This table lists the defect formation energy, maximum shift of a host atom and outward shift of the neighbours of 7 point defects in crystals that contain cobalt, which I calculated with PBEsol in Quantum ESPRESSO.

```
crystal   crystal structure                                                       defect  defect formation energy (eV)  max. shift of a host atom (Å)  mean outward shift of neighbours (Å)
FeCo                   Cmmm                          Fe-on-Co antisite, cell of 32 atoms                          −0.2                          0.015                                  0.00
TaCoW2                F-43m           W vacancy (next to 4 Co and 4 W), cell of 31 atoms                           2.6                          0.056                                  0.01
Zn2Co3O8             P6_3mc                          Zn-on-Co antisite, cell of 26 atoms                           1.5                          0.199                                  0.13
CoP3                   Im-3                           P-on-Co antisite, cell of 32 atoms                           4.4                          0.150                                  0.14
CoNiSi4              P4/mmm                          Ni-on-Si antisite, cell of 24 atoms                           1.2                          0.060                                 −0.01
Ti2MnCo             Heusler                          Ti-on-Mn antisite, cell of 32 atoms                           1.6                          0.057                                  0.06
Al3CoCu2             P4/mmm  Co-on-Al antisite (next to 6 Al and 8 Cu), cell of 24 atoms                           0.3                          0.062                                 −0.02
```

The defect formation energy ranges from −0.2 eV for the Fe-on-Co antisite in FeCo up to 4.4 eV for the P-on-Co antisite in CoP3. Most crystals with a higher defect formation energy also come out with a larger outward shift of the neighbours. The W vacancy in TaCoW2 has a higher defect formation energy than the Zn-on-Co antisite in Zn2Co3O8 (2.6 eV against 1.5 eV), yet its outward shift of the neighbours is smaller (0.01 Å against 0.13 Å). The defects are neutral, and their energies are for atoms exchanged with the pure elements.